**Mean nearest-neighbour distance, density, effective hole mass and minimum direct gap across crystals of four elements**

For 12 crystals of four elements, PBE calculations in VASP 6.6.1 yield the mean nearest-neighbour distance, density, effective hole mass and minimum direct gap shown in the table. With PBE, volumes usually run slightly above measured values, so densities run slightly low.

| crystal | structure | mean nearest-neighbour distance (Å) | density (g/cm³) | hole mass (mₑ) | minimum direct gap (eV) |
|---|---|---|---|---|---|
| NbInGe2O6 | Amm2 | 1.94 | 5.05 | 1.0 | 2.803 |
| Sn2Pb4P2O13 | Imm2 | 1.94 | 8.25 | 0.9 | 1.461 |
| YScTa2O8 | I-4 | 1.96 | 7.24 | 2.0 | 4.034 |
| Sc2GaInO6 | P-6m2 | 2.06 | 4.96 | 1.3 | 2.426 |
| LuGaIn2O6 | R3 | 2.08 | 7.57 | 2.6 | 2.064 |
| Sc3AlGaN5 | R3m | 2.18 | 4.74 | 0.6 | 1.551 |
| Zn2Be2SeS3 | P3m1 | 2.21 | 3.71 | 0.4 | 2.058 |
| MgZn2Hg2S5 | Imm2 | 2.42 | 5.12 | 0.3 | 0.977 |
| Mg6TeSe2S3 | P3m1 | 2.52 | 2.81 | 0.5 | 1.373 |
| Ba3MgP2O | P4/mmm | 2.58 | 3.74 | 0.4 | 0.693 |
| Cs4NbBiCl12 | P-3m1 | 2.76 | 3.13 | 3.1 | 0.903 |
| BaLa3As3S | P-6m2 | 2.98 | 4.77 | 0.4 | 1.189 |

With a mean nearest-neighbour distance of 1.94 Å for Sn2Pb4P2O13 and 1.96 Å for YScTa2O8, the two match closely, yet their minimum direct gaps differ clearly: 1.461 eV against 4.034 eV. Crystals with a larger mean nearest-neighbour distance mostly have a smaller minimum direct gap. Compare LuGaIn2O6 and Sn2Pb4P2O13. The mean nearest-neighbour distance of LuGaIn2O6 is larger, 2.08 Å against 1.94 Å, yet its minimum direct gap of 2.064 eV is larger than the 1.461 eV of Sn2Pb4P2O13.